## Elastic constant C13, elastic constant C44 and shear modulus results for crystals of four elements

For 7 crystals of four elements, the elastic constant C13, elastic constant C44 and shear modulus were calculated at the SevenNet-l3i5 level in SevenNet 0.13.0. The results are tabulated below.

| crystal | structure | C13 (GPa) | C44 (GPa) | shear modulus (GPa) |
|---|---|---|---|---|
| Zn4AlInO7 | P6_3/mmc | 102.04 | 44 | 49 |
| FeCu2MoSb2 | P4mm | 88.85 | 8 | 19 |
| SiGePbC | R3m | 34.43 | 1 | 18 |
| Hf3Ta3C2N | P3 | 153.27 | 79 | 72 |
| KLaHf2Se6 | P4/mmm | 39.16 | 14 | 22 |
| Zn3CdSe2S2 | P3m1 | 39.07 | 17 | 20 |
| TiNbCo8Mo2 | P3m1 | 172.03 | 51 | 72 |

The upper end of the elastic constant C44 range was 79 GPa, for Hf3Ta3C2N. The lower end was 1 GPa, for SiGePbC. Crystals with a higher elastic constant C44 generally had a higher shear modulus as well. Against the tendency, Zn3CdSe2S2 shows a higher elastic constant C44 than KLaHf2Se6 (17 GPa vs. 14 GPa), while its shear modulus is lower (20 GPa vs. 22 GPa).